The table below covers 9 crystals of four elements. For each one it gives the minimum direct gap, effective electron mass and volume per atom as I computed them with r2SCAN in the unnamed code.

```
crystal            minimum direct gap (eV)  electron mass (mₑ)  volume per atom (Å³)
SiGe4SnN8 (R3m)                        2.1                0.40                  10.2
Ba2CaTi3O9 (Cmmm)                      2.3                0.62                  12.3
YMg2TaO6 (P4/mmm)                      1.3                0.31                  13.9
MgZn2Cd3O6 (P31m)                      0.8                0.17                  13.9
KNbWO6 (Imma)                          3.4                0.77                  15.4
Ca2NbBiO6 (Amm2)                       3.6                0.82                  21.0
Cd2Si2AsP3 (C2)                        1.5                0.34                  21.9
RbYSeO (Pmm2)                          1.2                0.42                  30.3
Mg2CdHgTe4 (P3m1)                      1.0                0.11                  34.6
```

Ca2NbBiO6 has the largest minimum direct gap in the table at 3.6 eV, and MgZn2Cd3O6 has the smallest minimum direct gap at 0.8 eV. I see a tendency for a larger effective electron mass to come with a larger minimum direct gap, with a few entries that don't follow it. One case that doesn't fit is RbYSeO compared with Cd2Si2AsP3. The effective electron mass of RbYSeO is 0.42 mₑ and that of Cd2Si2AsP3 is 0.34 mₑ, but the minimum direct gap of RbYSeO (1.2 eV) is smaller than the 1.5 eV of Cd2Si2AsP3. Averaged over the 3 crystals that contain magnesium, the minimum direct gap is 1.0 eV. For the rest it is 2.4 eV.